Crystals with the hcp structure: calculated density, mean nearest-neighbour distance and lattice parameter c

What follows is a table of 12 crystals with the hcp structure with their density, mean nearest-neighbour distance and lattice parameter c. None of the values is measured. All were calculated at the r2SCAN level using the unnamed plane-wave code.

| crystal | density (g/cm³) | mean nearest-neighbour distance (Å) | c (Å) |
|---|---|---|---|
| Mg | 1.789 | 3.1495 | 5.1067 |
| Re | 21.040 | 2.7428 | 4.4682 |
| Nb | 8.314 | 2.8594 | 5.2409 |
| Ti | 4.594 | 2.8714 | 4.6354 |
| Sn | 7.294 | 3.3384 | 5.4011 |
| Li | 0.550 | 3.0936 | 5.0497 |
| Mo | 9.975 | 2.7363 | 4.9269 |
| Pb | 11.129 | 3.5088 | 5.7988 |
| Pd | 11.790 | 2.7357 | 4.6251 |
| W | 18.721 | 2.7548 | 4.9624 |
| Au | 18.592 | 2.9068 | 4.8083 |
| Ge | 6.446 | 2.9596 | 4.7990 |

No crystal in the table exceeds Pb in mean nearest-neighbour distance, which reaches 3.5088 Å there, and none falls below Pd, at 2.7357 Å. If we compare the lattice parameter c with the mean nearest-neighbour distance, we find that the two rise together for the most part. Nb does not fit this tendency: its lattice parameter c is larger than that of Ge (5.2409 Å against 4.7990 Å), yet its mean nearest-neighbour distance is smaller (2.8594 Å against 2.9596 Å). We see the same kind of departure with Mo and Ti. Here the lattice parameter c is larger for Mo (4.9269 Å) than for Ti (4.6354 Å), and still the mean nearest-neighbour distance of Mo is smaller, at 2.7363 Å as opposed to 2.8714 Å for Ti.